We calculated the density, maximum zone-centre phonon frequency without LO shift, minimum optical phonon frequency and volume per atom of 13 crystals of two elements using AM05 as implemented in SIESTA 5.4.2, and the results are collected in the following table.

```
crystal	density (g/cm³)	max. phonon at Γ, no LO shift (cm⁻¹)	min. optical phonon at Γ (cm⁻¹)	volume per atom (Å³)
Pd3Si2 (P-6m2)	8.21	404.49	-67	15.2
BaPb3 (Cu3Au type)	9.62	114.03	-33	32.7
SiSn (P-3m1)	4.47	456.22	43	27.3
SrLa (WC type)	4.48	114.18	54	42.0
BaAl4 (I4/mmm)	3.56	351.31	82	22.9
InPd5 (P-62m)	11.71	212.98	86	15.3
WMo (Cmmm)	14.94	255.46	146	15.5
SiC (R-3m)	3.01	939.69	193	11.1
WGe (WC type)	13.64	280.14	214	15.6
Mg2Ge (antifluorite)	3.07	267.86	216	21.9
V2C (CdI2 type)	5.94	707.52	231	10.6
WN (WC type)	16.27	486.07	483	10.1
VN (WC type)	6.43	616.17	582	8.4
```

In general, a higher minimum optical phonon frequency goes along with a smaller volume per atom in this set. For BaAl4 and Pd3Si2 the tendency does not hold. With 82 cm⁻¹, the minimum optical phonon frequency of BaAl4 is higher than the −67 cm⁻¹ of Pd3Si2, yet its volume per atom, 22.9 Å³, is larger than 15.2 Å³. Of all entries, VN shows the highest minimum optical phonon frequency, 582 cm⁻¹, and Pd3Si2 the lowest, −67 cm⁻¹.

The table gives phonon frequencies, and any entry with a negative sign should be read as an imaginary frequency. Such a frequency shows that the structure, as given, is not stable.